# Table of Debye temperature and Young's modulus for crystals of three elements

For 7 crystals of three elements, the Debye temperature and Young's modulus given here were calculated with rev-vdW-DF2, using Quantum ESPRESSO. The column for mean atomic mass needs no calculation, since it follows from the chemical formula.

```
crystal,elastic Debye temperature (K),Young's modulus (GPa),mean atomic mass (u)
HgGeSe (P3m1),106.10,18,117.40
Sb2TeSe2 (C2/m),203.01,54,105.81
Ge2TeS (R3m),247.87,62,76.23
KCdF3 (cubic perovskite),301.79,58,41.70
KZnF3 (cubic perovskite),421.90,94,32.29
AlBN2 (Pm),814.27,196,16.45
AlBN2 (Cm),898.88,249,16.45
```

Crystals with a higher Debye temperature mostly also have a higher Young's modulus. KCdF3 goes against this trend. Its Debye temperature is higher than that of Ge2TeS, 301.79 K against 247.87 K. Yet its Young's modulus is lower, 58 GPa against 62 GPa. The Young's modulus ranges from 18 GPa for HgGeSe to 249 GPa for AlBN2 (Cm).